Calculated with r2SCAN in VASP 6.6.1, the gap between filled and empty levels, distance to the site's neighbours and maximum atomic spin moment of 8 point defects in crystals that contain oxygen are collected in the table below.

| crystal | crystal structure | defect | gap between filled and empty levels (eV) | mean distance to neighbours (Å) | max. spin moment of an atom (μB) |
|---|---|---|---|---|---|
| Si3GeO8 | C2 | Al-doped, cell of 24 atoms | 0.1 | 1.732 | 0.167 |
| Na2MoO4 | spinel | Nb-doped, cell of 28 atoms | 0.0 | 1.856 | 0.193 |
| SbAsO4 | – | Cl-doped, sheet, cell of 24 atoms | 1.1 | 2.456 | 0.262 |
| BeO | wurtzite | 4.17% P | 0.0 | 1.988 | 0.337 |
| Al2O3 | R-3c | Se-doped, cell of 40 atoms | 1.3 | 2.201 | 0.470 |
| MgMoO4 | P2/c | 6.25% P | 0.5 | 2.201 | 0.759 |
| CoCO3 | R-3c | 25% B | 0.0 | 1.372 | 2.906 |
| MnAgPO4 | P-1 | Si-doped, cell of 28 atoms | 0.0 | 1.641 | 4.466 |

In most cases, the crystals whose distance to the site's neighbours is larger also have a larger gap between filled and empty levels. Not every pair follows this. For BeO with 4.17% P, the distance to the site's neighbours is larger than for Al-doped Si3GeO8 (1.988 Å against 1.732 Å), but the gap between filled and empty levels is smaller (0.0 eV against 0.1 eV).